Using VASP with r2SCAN, we computed density, mean nearest-neighbour distance and formation energy for 7 crystals that contain indium. The values follow.

| crystal | structure | density (g/cm³) | mean nearest-neighbour distance (Å) | formation energy (eV/atom) |
|---|---|---|---|---|
| AlGaIn2Sb4 | I-42m | 5.260 | 2.719 | -0.231 |
| Ga2In2Sb3As | Pmm2 | 5.539 | 2.656 | -0.246 |
| InBBi2 | R3m | 8.243 | 2.551 | 0.556 |
| Y5InN6 | P2/m | 6.202 | 2.412 | -1.676 |
| In2CuAuS4 | I-4 | 5.682 | 2.379 | -0.522 |
| Sc6AlIn3N10 | Amm2 | 5.595 | 2.196 | -1.378 |
| Sc2Al2InN5 | C2/c | 5.194 | 2.097 | -1.342 |

- Of all entries, InBBi2 has the highest density, at 8.243 g/cm³, and Sc2Al2InN5 the lowest, at 5.194 g/cm³.
- The mean nearest-neighbour distance and the density show no clear relation in this table.
- For the 3 entries that contain aluminium, the mean density comes to 5.350 g/cm³, compared with 6.417 g/cm³ for the rest.

Whether every one of these crystals can be made is not shown by such calculations. Some exist only on paper.